# Young's modulus, Poisson's ratio and minimum optical phonon frequency computed for crystals that contain titanium

This table lists the Young's modulus, Poisson's ratio and minimum optical phonon frequency of 10 crystals that contain titanium, calculated with PET-OMat-S in UPET.

| crystal | structure | Young's modulus (GPa) | Poisson's ratio | min. optical phonon at Γ (cm⁻¹) |
|---|---|---|---|---|
| TiNbC | P3m1 | 157.00 | 0.3431 | 201.6 |
| TiTaVC3 | P3m1 | 454.11 | 0.2249 | 134.5 |
| TiCo2W | P4/mmm | 154.72 | 0.3786 | 132.2 |
| Ti3Ta2NbC6 | C2/m | 440.57 | 0.2297 | 119.8 |
| Ti4TaC5 | R-3m | 429.72 | 0.2223 | 102.9 |
| Ti4MoCN4 | R3m | 370.05 | 0.2738 | 88.7 |
| Ti3Cu7Mo3 | R3m | 125.22 | 0.3691 | 83.8 |
| TiWO5 | Pmm2 | 178.66 | 0.3106 | 36.0 |
| TiGa2InSb4 | Pmm2 | 28.43 | 0.3843 | 26.3 |
| Ti3NiSi8 | Pm-3m | 79.76 | 0.3714 | -110.1 |

TiTaVC3 shows the highest Young's modulus in the set, 454.11 GPa, while TiGa2InSb4 shows the lowest, 28.43 GPa. Crystals with a higher Young's modulus tend to have a lower Poisson's ratio, although the relation is not strict. TiTaVC3 and Ti4TaC5 run against the tendency: with a Young's modulus of 454.11 GPa against 429.72 GPa, TiTaVC3 has the higher Young's modulus, whereas its Poisson's ratio, 0.2249 against 0.2223, is higher. Separating the 3 crystals that contain tantalum from the others gives mean values of the Young's modulus of 441.47 GPa and 156.26 GPa, respectively. In the phonon tables, a negative frequency denotes an imaginary frequency, which indicates that the structure is not stable in the form given.